We calculated the density and volume per atom of 9 crystals that contain tin with SevenNet-l3i5, using SevenNet, and collected the results in the table below.

```
crystal    structure  density (g/cm³)  volume per atom (Å³)
SiGeSn2O8        I-4             6.16                 10.47
SiGe2Sn           Pm             4.81                 25.19
SiSn            Pmm2             4.45                 27.37
ZnAg2SnS4        I-4             4.63                 23.68
Hf2SiSnO8       Pmm2             3.32                 26.37
Ni3PtSiSn       P3m1            10.46                 13.71
Zr2GeSnO8       P2/m             5.66                 12.28
Sr6GeSnO2       Imm2             4.59                 27.09
Ge9Sn           Imm2             5.17                 24.78
```

The highest density in the table belongs to Ni3PtSiSn (10.46 g/cm³), and the lowest to Hf2SiSnO8 (3.32 g/cm³). On the whole, the volume per atom goes down as the density goes up: where the density is higher, the volume per atom is mostly smaller. For SiGe2Sn against ZnAg2SnS4 it works the other way: the higher density belongs to SiGe2Sn (4.81 g/cm³ against 4.63 g/cm³), but the volume per atom of SiGe2Sn is larger (25.19 Å³ against 23.68 Å³). Although each atom in SiGe2Sn takes up more room than in ZnAg2SnS4, SiGe2Sn is denser, because its mean atomic mass is higher: 73 u compared with 66 u.